Volume per atom and net spin moment per atom in crystals that contain cobalt

The volume per atom and net spin moment per atom shown here were calculated for 10 crystals that contain cobalt with VASP at the PBE+U level. The mean atomic mass is not a calculated result. It follows from the chemical formula.

| crystal | structure | volume per atom (Å³) | net moment per atom (μB) | mean atomic mass (u) |
|---|---|---|---|---|
| GdCo6Ge6 | Cmcm | 13.70 | 0.56 | 72.82 |
| Li2CoAg4O4 | P4_2/nmc | 12.69 | 0.28 | 51.66 |
| CsCoAsO4 | Pna2_1 | 18.99 | 0.00 | 47.25 |
| Mn4Co3PbO12 | R-3 | 10.33 | 1.05 | 39.79 |
| LiCo3Ru4O12 | Im-3 | 10.39 | 0.01 | 39.00 |
| Mn5CoO8 | C2/m | 11.54 | 0.14 | 32.97 |
| FeCoC2O6 | P-1 | 9.92 | 0.00 | 23.48 |
| LiAlCoF6 | P-31c | 10.49 | 0.00 | 22.98 |
| Li2CoS2O8 | P2_1/c | 12.00 | 0.00 | 20.38 |
| Li5CoF8 | R-3m | 10.32 | 0.00 | 17.54 |

Most crystals with a larger net spin moment per atom also have a higher mean atomic mass, with some exceptions. Mn5CoO8 and CsCoAsO4 go against this. Mn5CoO8 has the larger net spin moment per atom (0.14 μB against 0.00 μB), yet its mean atomic mass, 32.97 u, is lower than that of CsCoAsO4, 47.25 u. A further case is Mn4Co3PbO12 against Li2CoAg4O4. Although Mn4Co3PbO12 has the larger net spin moment per atom (1.05 μB versus 0.28 μB), its mean atomic mass is lower, at 39.79 u compared with 51.66 u for Li2CoAg4O4.